Crystals of space group R3 that contain oxygen and their shear modulus, density, elastic constant C33 and elastic constant C12

The shear modulus, density, elastic constant C33 and elastic constant C12 were calculated for 12 crystals of space group R3 that contain oxygen. The method is MACE-MPA-0. The program is MACE.

| crystal | shear modulus (GPa) | density (g/cm³) | C33 (GPa) | C12 (GPa) |
|---|---|---|---|---|
| Pt3PO4F3 | 15.6 | 6.43 | 83.4 | 15.49 |
| LiHgAs3O6 | 8.4 | 4.05 | 52.2 | 24.98 |
| KLiBi2O6 | 37.1 | 6.47 | 106.2 | 42.68 |
| LaLuSc2O6 | 57.0 | 5.68 | 162.7 | 104.12 |
| Zn2Cd2GeSn3O12 | 24.5 | 6.60 | 147.0 | 117.51 |
| LuY3O6 | 64.2 | 6.12 | 183.5 | 126.94 |
| Hf2ZnCdO6 | 35.1 | 8.27 | 194.3 | 136.04 |
| Sc2TiSbO6 | 45.6 | 4.71 | 178.7 | 139.28 |
| HfZnCdSnO6 | 74.3 | 7.66 | 224.6 | 139.36 |
| Zn3TeO6 | 38.5 | 6.21 | 196.1 | 141.26 |
| YAl3O6 | 97.0 | 4.46 | 294.1 | 151.31 |
| YAl2Ga5O12 | 81.2 | 5.55 | 299.5 | 163.60 |

- The density ranges from 4.05 g/cm³ for LiHgAs3O6 to 8.27 g/cm³ for Hf2ZnCdO6.
- There is no clear link between the shear modulus and the density here.
- The 3 crystals that contain cadmium have a mean density of 7.51 g/cm³. The others have a mean of 5.52 g/cm³.